Calculated longitudinal speed of sound, lattice parameter a and Debye temperature of crystals of space group P1 that contain nitrogen

Here we collect 15 crystals of space group P1 that contain nitrogen together with their longitudinal speed of sound, lattice parameter a and Debye temperature. Every value was calculated with SevenNet-0, using SevenNet.

```
crystal        longitudinal speed of sound (km/s)   a (Å)  elastic Debye temperature (K)
Li2SeC2SN2                                    3.1  7.3685                         174.48
MgSi2Ge2Sn3N8                                 5.3  5.2251                         406.43
Al3GaIn2P2N4                                  5.8  5.7181                         392.89
MgSiGeSnN4                                    6.0  5.5116                         456.24
SiGe3N4O2                                     6.4  5.1130                         529.46
ZrSi2GeN4O2                                   6.5  5.1944                         473.24
Y2Al2GaInN6                                   6.6  5.3813                         462.54
Al10GaInP6N6                                  6.6  6.8242                         447.24
AlGa3In2N6                                    6.7  5.3561                         514.09
Mg3Si2Ge2SnN8                                 7.1  5.3492                         560.84
Mg4SiGeSn2N8                                  7.2  5.3453                         561.29
TiSi2GeN4O2                                   7.4  5.1248                         574.36
Al3GaIn2N6                                    7.4  5.2756                         586.35
Mg4Si2GeSnN8                                  8.0  5.1698                         640.47
Si3GeN4O2                                     8.3  4.9652                         698.78
```

The lattice parameter a is largest for Li2SeC2SN2, at 7.3685 Å, and smallest for Si3GeN4O2, at 4.9652 Å. As a rule of thumb, a larger lattice parameter a goes with a lower Debye temperature in this table, with some exceptions. AlGa3In2N6 and MgSi2Ge2Sn3N8 go against the tendency. Although the lattice parameter a of AlGa3In2N6 is larger (5.3561 Å versus 5.2251 Å), its Debye temperature is higher than that of MgSi2Ge2Sn3N8 (514.09 K versus 406.43 K). If we take the 9 crystals that contain germanium, their lattice parameter a averages 5.2220 Å. For the rest of the table the average is 5.9873 Å. The lattice parameter a hardly differs between MgSi2Ge2Sn3N8 (5.2251 Å) and Mg4Si2GeSnN8 (5.1698 Å). Their Debye temperatures, however, are quite different, 406.43 K against 640.47 K.